Using SIESTA with PBE, band gaps were calculated for 14 crystals that contain tin. The table gives the results. Geometries come from an earlier relaxation with r2SCAN. Mean atomic masses come from the formulas, not from the calculations.

```
crystal               band gap (eV)  mean atomic mass (u)
PtSnPb4C4 (P3m1)              0.000                 119.1
Hf3SnPb2O9 (P-3m1)            2.192                  80.8
Si2GeSnO8 (Pm)                2.204                  31.3
LaAlSnPbO6 (F-43m)            3.383                  58.8
Rh2Sn (Pnma)                  0.000                 108.2
SnC (P3m1)                    1.008                  65.4
HfSnO4 (P2_1/c)               2.495                  60.2
Si2GeSnO8 (Pmmm)              2.239                  31.3
MgCdGeSnO6 (R3)               1.588                  42.4
Ba4Sn5PbO15 (P4/mmm)          0.673                  63.6
SrCaSn2O6 (P4/mmm)            1.383                  46.1
Cd2Sn2AsP3 (C2)               0.274                  78.8
Sn4TeSeS2 (I-4m2)             0.000                  93.2
V10Si3Sn3 (P-62m)             0.000                  59.4
```

Similar band gap, different mean atomic mass: Hf3SnPb2O9 has 2.192 eV and 80.8 u, Si2GeSnO8 (Pm) has 2.204 eV and 31.3 u. Crystals with a larger band gap mostly have a lower mean atomic mass, though not in every case. Compare Hf3SnPb2O9 with V10Si3Sn3. The band gap of Hf3SnPb2O9 is 2.192 eV, that of V10Si3Sn3 0.000 eV, and yet the mean atomic mass of Hf3SnPb2O9 (80.8 u) is higher than that of V10Si3Sn3 (59.4 u). Likewise for HfSnO4 against MgCdGeSnO6: the band gap of HfSnO4 is larger, 2.495 eV against 1.588 eV, yet its mean atomic mass is higher, 60.2 u against 42.4 u. The 8 crystals that contain oxygen have a mean band gap of 2.020 eV. The others average 0.214 eV.